This entry records calculated electron affinity, band gap and ionisation energy for 7 films with (001) faces. All values were obtained with PBE+D3(BJ) as implemented in VASP 6.6.1. Prior to these calculations, all structures had been relaxed using PBEsol.

```
crystal       crystal structure             film  electron affinity (eV)  band gap (eV)  ionisation energy (eV)
Ba2PbO4(001)             I4/mmm            6.6 Å                     2.1            1.6                    3.71
Na3PS4(001)               I-43m           13.8 Å                     3.3            2.4                    5.75
Ge(001)                 diamond  9.9 Å, H-capped                     3.6            1.1                    4.72
ZnO(001)              rock salt            6.4 Å                     4.3            0.8                    5.03
SiO2(001)              P4_12_12            8.8 Å                     4.5            3.6                    8.09
SiGeO4(001)                  C2            6.3 Å                     5.2            2.9                    8.07
SnO2(001)                rutile            4.8 Å                     5.7            0.5                    6.16
```

There is a general tendency for the electron affinity to be larger in crystals whose ionisation energy is higher. SiO2(001) and SnO2(001) run against this tendency. SiO2(001) has the higher ionisation energy of the two (8.09 eV against 6.16 eV), yet its electron affinity is smaller (4.5 eV against 5.7 eV). The electron affinity ranges from 2.1 eV for Ba2PbO4(001) to 5.7 eV for SnO2(001).